A table of lattice parameter a and band gap for crystals of space group I-43d

Here we look at 6 crystals of space group I-43d. Their lattice parameter a and band gap, as listed below, are results of calculations with SCAN, performed in VASP 6.6.1. The column of mean atomic masses requires no calculation of this kind, since it is determined by the formula alone.

| crystal | a (Å) | band gap (eV) | mean atomic mass (u) |
|---|---|---|---|
| Hf3N4 | 7.50 | 2.20 | 84 |
| Zr3As4 | 8.13 | 0.00 | 82 |
| Sn3N4 | 7.47 | 0.46 | 59 |
| Zr3P4 | 7.87 | 0.00 | 57 |
| Ge3N4 | 6.80 | 2.24 | 39 |
| Si3N4 | 6.43 | 4.74 | 20 |

In most cases, a crystal whose lattice parameter a is larger has a band gap that is smaller. Not every crystal fits this picture. For Hf3N4 the lattice parameter a is 7.50 Å, which is larger than the 7.47 Å of Sn3N4, but for Sn3N4 the band gap is 0.46 eV, and that of Hf3N4, 2.20 eV, is larger. The series Si3N4 4.74 eV, Ge3N4 2.24 eV, Sn3N4 0.46 eV is instructive. Only one element changes, moving down a group of the periodic table, and the band gap falls at every step.